### Elemental crystals: density and volume per atom

What follows is a table of 6 elemental crystals. The density and volume per atom in it were calculated at the PBEsol0 level with VASP.

```
crystal  structure  density (g/cm³)  volume per atom (Å³)
Mg             hcp             1.81                  22.3
Si         diamond             2.34                  19.9
Ag             fcc            10.57                  16.9
Al             fcc             2.77                  16.2
Si        I4_1/amd             3.16                  14.7
C          diamond             3.61                   5.5
```

The volume per atom ranges from 5.5 Å³ for C up to 22.3 Å³ for Mg. There is a general tendency for the density to be lower when the volume per atom is larger, but it is a tendency, not a strict rule.

Ag and Si (I4_1/amd) go against the trend. The volume per atom is larger for Ag (16.9 Å³ versus 14.7 Å³), but the density of Ag (10.57 g/cm³) is higher than that of Si (I4_1/amd) (3.16 g/cm³). Ag is denser than Si (I4_1/amd) despite having the larger volume per atom. With a mean atomic mass of 107.87 u against 28.09 u, the heavier atoms explain the difference.